### Computed volume per atom, density and degree of spin polarisation near the Fermi level of selected crystals of space group P4/mmm

Using PBEsol in VASP 6.6.1, I worked out the volume per atom, density and degree of spin polarisation near the Fermi level for 17 crystals of space group P4/mmm, and these calculated values make up the table below.

| crystal | volume per atom (Å³) | density (g/cm³) | degree of spin polarisation (%) |
|---|---|---|---|
| Ca2NbFeO6 | 11.55 | 4.7 | 56 |
| BaFeSn2O6 | 13.33 | 6.6 | 100 |
| LaZn2Fe | 17.66 | 7.6 | 49 |
| Al4CoNiRh2 | 12.43 | 7.2 | 12 |
| Nd2FeIrO6 | 11.68 | 9.0 | 59 |
| Co2Pd5Pt | 13.74 | 12.8 | 60 |
| VPb2BiO6 | 14.04 | 9.1 | 71 |
| SmIn5Rh | 22.75 | 8.6 | 80 |
| Co2Ag | 16.02 | 7.8 | 81 |
| Na2HfVO4 | 10.24 | 6.9 | 51 |
| BaRu2Sb2S | 22.23 | 7.7 | 5 |
| CoRuBi2O6 | 11.63 | 9.6 | 41 |
| Mn4Al5Co | 12.43 | 5.5 | 28 |
| Cd6PtRuC2 | 17.05 | 9.7 | 37 |
| Al4Co4NiRu | 11.55 | 7.2 | 37 |
| ZrVAl6 | 15.83 | 4.0 | 32 |
| Fe5Co2Ni3 | 10.77 | 8.8 | 29 |

No clear trend links the density to the volume per atom in this set of results. The density equals the mean atomic mass divided by the volume per atom, times 1.6605 when the mass is given in u and the volume in Å³, which gives the answer in g/cm³. The mean volume per atom is 12.08 Å³ for the 6 crystals that contain oxygen and 15.68 Å³ for all the others.